## Calculated distance to the site's neighbours and change in volume per atom for point defects in crystals that contain sulfur

We ran GFN1-xTB calculations in tblite for 9 point defects in crystals that contain sulfur. The table shows the resulting distance to the site's neighbours and change in volume per atom.

```
crystal  crystal structure                                                              defect  mean distance to neighbours (Å)  change in volume (%)
Mo2SeS3               P3m1                                          Cl-doped, cell of 24 atoms                           2.9127                 1.516
WMoS4                P-3m1                                                            12.5% Cl                           2.6747                 1.575
WS2               P6_3/mmc  Cl-doped, +3% biaxial strain in the (0001) plane, cell of 24 atoms                           2.6170                 0.593
WMoSe3S               P3m1   P-doped, −2% biaxial strain in the (0001) plane, cell of 24 atoms                           2.4598                -1.887
Mo4SeS7                 Cm                                                            7.14% Cl                           2.8272                 2.246
WMoSeS3               P3m1                                          Nb-doped, cell of 36 atoms                           2.4744                -0.471
TiS2              I4_1/amd                                          Nb-doped, cell of 24 atoms                           2.4045                -3.456
WSeS                    Pm                                                              25% Bi                           2.8949                 4.780
PtS               P4_2/mmc                  12.5% As, −0.75% biaxial strain in the (001) plane                           2.3707                 0.669
```

As a rule, a larger distance to the site's neighbours comes with a larger change in volume per atom. There may be exceptions. Not all crystals follow it. Cl-doped Mo2SeS3 has a larger distance to the site's neighbours than Mo4SeS7 with 7.14% Cl, 2.9127 Å versus 2.8272 Å. Its change in volume per atom, however, is smaller: 1.516 % versus 2.246 %. Of all crystals in the table, WSeS with 25% Bi has the largest change in volume per atom (4.780 %). Nb-doped TiS2 has the smallest change in volume per atom (-3.456 %).